We used the chgnet package with CHGNet 0.3.0 to calculate the elastic constant C12 and Debye temperature of 6 crystals with the spinel structure. The table shows the values.

<table>
<tr><th>crystal</th><th>C12 (GPa)</th><th>elastic Debye temperature (K)</th></tr>
<tr><td>MgRh2O4</td><td>118.5</td><td>327.14</td></tr>
<tr><td>MgFe2O4</td><td>90.1</td><td>472.87</td></tr>
<tr><td>MgCr2O4</td><td>101.8</td><td>495.56</td></tr>
<tr><td>CdAl2O4</td><td>152.2</td><td>496.23</td></tr>
<tr><td>Al2CuO4</td><td>165.3</td><td>543.96</td></tr>
<tr><td>ZnAl2O4</td><td>155.5</td><td>613.41</td></tr>
</table>

- The Debye temperature and the elastic constant C12 tend to rise together.
- The tendency does not hold for MgFe2O4 and MgRh2O4. Although the Debye temperature of MgFe2O4 is higher (472.87 K against 327.14 K), its elastic constant C12 is lower (90.1 GPa against 118.5 GPa).
- The 3 crystals that contain magnesium have a mean elastic constant C12 of 103.5 GPa. The others have a mean of 157.7 GPa.
- Of all entries, Al2CuO4 has the highest elastic constant C12 (165.3 GPa). MgFe2O4 has the lowest (90.1 GPa).
- The Debye temperature of MgCr2O4 (495.56 K) is close to that of CdAl2O4 (496.23 K). The elastic constant C12, however, is 101.8 GPa for MgCr2O4 and 152.2 GPa for CdAl2O4.